This table gives the maximum atomic spin moment and gap between filled and empty levels of 8 point defects in crystals that contain nitrogen, as obtained from HISS calculations carried out in the unnamed plane-wave code. We did not relax the structures again. They had already been relaxed with HSE06.

| crystal | crystal structure | defect | max. spin moment of an atom (μB) | gap between filled and empty levels (eV) |
|---|---|---|---|---|
| TaNO | C2/m | Ge-doped, cell of 36 atoms | 0.650 | 2.5 |
| ZrZnN2 | P3m1 | Ge-doped, cell of 36 atoms | 0.279 | 1.3 |
| Si2N2O | Cmc2_1 | Cd-doped, cell of 40 atoms | 0.629 | 2.0 |
| MgSiN2 | Pna2_1 | 3.12% Se | 0.093 | 2.5 |
| ZnN6 | C2 | N vacancy (site 6 of 8), cell of 41 atoms | 0.220 | 3.3 |
| PdN2O6 | – | N vacancy, sheet, cell of 35 atoms | 0.353 | 4.0 |
| GaN | zinc blende | Se-doped, cell of 32 atoms | 0.501 | 1.8 |
| Si3N4 | P31c | Ag-doped, cell of 56 atoms | 0.381 | 1.8 |

The largest gap between filled and empty levels in the table belongs to the N vacancy in PdN2O6, with 4.0 eV, and the smallest gap between filled and empty levels to Ge-doped ZrZnN2, with 1.3 eV. The gap between filled and empty levels does not follow the maximum atomic spin moment in any obvious way here.